Below are the calculated layer spacing, energy above the bulk and mean nearest-neighbour distance of 10 sheets that contain tellurium. All values were obtained with r2SCAN+D3(BJ) in VASP.

| crystal | form | layer spacing (Å) | energy above the bulk (J/m²) | mean nearest-neighbour distance (Å) |
|---|---|---|---|---|
| MoTeS | 2 layers | 6.58 | 0.64 | 2.5196 |
| TaWTe2S2 | 2 layers | 6.47 | 0.54 | 2.5301 |
| CuTe | 2 layers | 7.05 | 0.43 | 2.5845 |
| HfSnTe2S2 | 2 layers | 6.55 | 0.31 | 2.6583 |
| VTe2 | 4 layers | 6.70 | 0.47 | 2.7121 |
| BiSb3Te2Se4 | 2 layers | 9.95 | 0.33 | 2.8157 |
| Sb2TeSeS | 3 layers | 9.73 | 0.35 | 2.8215 |
| Sb4Te3Se3 | 3 layers | 10.08 | 0.31 | 2.9123 |
| In2Te3 | 3 layers | 9.75 | 0.35 | 2.9276 |
| InBi2SbTe6 | 2 layers | 10.38 | 0.33 | 3.0012 |

In most cases, a larger mean nearest-neighbour distance goes with a larger layer spacing. The tendency does not hold for TaWTe2S2 and MoTeS. The mean nearest-neighbour distance of TaWTe2S2 is larger, 2.5301 Å against 2.5196 Å, but its layer spacing, 6.47 Å, is smaller than that of MoTeS, 6.58 Å. Of the crystals listed, InBi2SbTe6 has the largest layer spacing (10.38 Å) and TaWTe2S2 the smallest layer spacing (6.47 Å).